Computed values: elastic constant C12, elastic constant C44 and elastic constant C33 of crystals that contain aluminium

The table covers 10 crystals that contain aluminium. Its columns give the elastic constant C12, elastic constant C44 and elastic constant C33. Every value comes from a calculation with rev-vdW-DF2 in VASP 6.6.1.

```
crystal  structure  C12 (GPa)  C44 (GPa)  C33 (GPa)
AlN          P-6m2      276.9       35.8      38.45
AlSb      wurtzite       35.4       22.2     107.41
AlBAsN         R3m       67.6       71.7     345.00
AlBCO         P3m1      120.4       16.1      55.60
AlInTe2      P-6m2       17.5        8.4      30.15
AlGePS        P3m1       28.0       10.7      32.24
AlSiPS        P3m1       30.0        8.8      32.08
AlAuS2      P4/mmm       84.3       33.0     203.69
AlSnPS        P3m1       25.8       12.8      29.41
AlSiTe        R-3m       24.9       13.0      42.04
```

The elastic constant C12 ranges from 17.5 GPa for AlInTe2 to 276.9 GPa for AlN. The elastic constant C12 tends to follow the elastic constant C44. It is mostly higher where the elastic constant C44 is higher. AlSiTe and AlSiPS break the tendency. With 13.0 GPa, the elastic constant C44 of AlSiTe is higher than the 8.8 GPa of AlSiPS. Its elastic constant C12, 24.9 GPa, is lower than the 30.0 GPa of AlSiPS. Consider AlSiPS 30.0 GPa, AlGePS 28.0 GPa, AlSnPS 25.8 GPa. Only one element changes, moving down a group. Each step lowers the elastic constant C12.